**Computed maximum atomic spin moments for crystals of space group I4/mmm**

I calculated the maximum atomic spin moments of 10 crystals of space group I4/mmm with r2SCAN, running VASP 6.6.1, and set out the values in the table below. The crystal structures used here had previously been relaxed with PBEsol. I have included the mean atomic mass for reference. It is taken from the formula, not computed.

| crystal | max. spin moment of an atom (μB) | mean atomic mass (u) |
|---|---|---|
| GdFe2Ge2 | 6.8 | 82.84 |
| La2MnO4 | 4.1 | 56.68 |
| BaMnSb2 | 4.0 | 108.95 |
| Fe2NiPd5 | 3.4 | 87.81 |
| Fe2Ni5Pd | 3.2 | 63.95 |
| MnCd2O4 | 2.7 | 49.11 |
| CrN | 2.6 | 33.00 |
| Hf2VN3 | 2.0 | 74.99 |
| CrCd2O4 | 1.8 | 48.69 |
| Al2Co2Cu | 1.5 | 47.08 |

I find that maximum atomic spin moment and mean atomic mass tend to rise together: where the maximum atomic spin moment is larger, the mean atomic mass is usually higher as well. I note an exception in GdFe2Ge2 and BaMnSb2. Although GdFe2Ge2 has a larger maximum atomic spin moment (6.8 μB) than BaMnSb2 (4.0 μB), its mean atomic mass of 82.84 u is lower than the 108.95 u found for BaMnSb2. La2MnO4 and Fe2NiPd5 also run against the tendency: the maximum atomic spin moment is 4.1 μB for La2MnO4 and 3.4 μB for Fe2NiPd5, yet the mean atomic mass is 56.68 u for La2MnO4 and 87.81 u for Fe2NiPd5, so the mean atomic mass of La2MnO4 is lower. Of the crystals in the table, GdFe2Ge2 has the largest maximum atomic spin moment, 6.8 μB, and Al2Co2Cu the smallest, 1.5 μB.